Calculations with PBE in SIESTA supplied the gap between filled and empty levels and maximum atomic spin moment shown below for 9 point defects in crystals that contain aluminium. The crystal structures had previously been relaxed with r2SCAN.

| crystal | crystal structure | defect | gap between filled and empty levels (eV) | max. spin moment of an atom (μB) |
|---|---|---|---|---|
| AlGaTeS2 | Imm2 | I-doped, cell of 30 atoms | 0.00 | 0.2 |
| Al2O3 | R3m | Cd-doped, cell of 35 atoms | 0.00 | 0.2 |
| ZnAl3GaCdO8 | R3m | F interstitial, cell of 29 atoms | 0.99 | 0.5 |
| TaNbAl2O8 | Pnc2 | Al vacancy (site 2 of 2), cell of 47 atoms | 0.10 | 0.7 |
| Sc3AlGa2N6 | Cm | Ga vacancy (site 2 of 2), cell of 35 atoms | 0.05 | 0.7 |
| Ga3AlN4 | P3m1 | Al vacancy, cell of 31 atoms | 0.17 | 0.8 |
| Al3GaO6 | Cm | Al vacancy (site 2 of 3), cell of 29 atoms | 0.23 | 0.8 |
| MgAl2H8 | – | Al vacancy, sheet, cell of 43 atoms | 1.62 | 0.9 |
| Al3InN4 | P-43m | Fe-doped, cell of 32 atoms | 1.30 | 3.8 |

A larger gap between filled and empty levels generally goes with a larger maximum atomic spin moment in this table, with some exceptions. One exception is the F interstitial in ZnAl3GaCdO8: its gap between filled and empty levels of 0.99 eV is larger than the 0.17 eV of the Al vacancy in Ga3AlN4, but its maximum atomic spin moment, 0.5 μB, is smaller than that of the Al vacancy in Ga3AlN4, 0.8 μB.